## Crystals that contain phosphorus: band gaps

The table below covers 10 crystals that contain phosphorus. The band gaps in it were calculated with WC, using Elk. One thing to keep in mind: the structures were relaxed beforehand with a different method, PBE. You get the mean atomic mass straight from the formula, so it isn't a calculated result.

| crystal | structure | band gap (eV) | mean atomic mass (u) |
|---|---|---|---|
| In2SbP | P-4m2 | 0.0 | 95.59 |
| GaBP2 | P3m1 | 0.3 | 35.62 |
| Al3As2P | I-4m2 | 1.4 | 43.63 |
| GaP | zinc blende | 1.5 | 50.35 |
| In2AsP | P3m1 | 0.0 | 83.88 |
| ZnGeP2 | I-42d | 1.1 | 49.99 |
| Ga2AsP | P3m1 | 0.6 | 61.34 |
| InP | WC type | 0.0 | 72.90 |
| Al2AsP | P3m1 | 1.6 | 39.96 |
| In3As2P | I-4m2 | 0.0 | 87.55 |

A crystal with a higher mean atomic mass here usually has a smaller band gap, though it isn't a strict rule. If you compare GaP with GaBP2, it goes against the trend. GaP has the higher mean atomic mass (50.35 u against 35.62 u), and still its band gap (1.5 eV) is larger than that of GaBP2 (0.3 eV).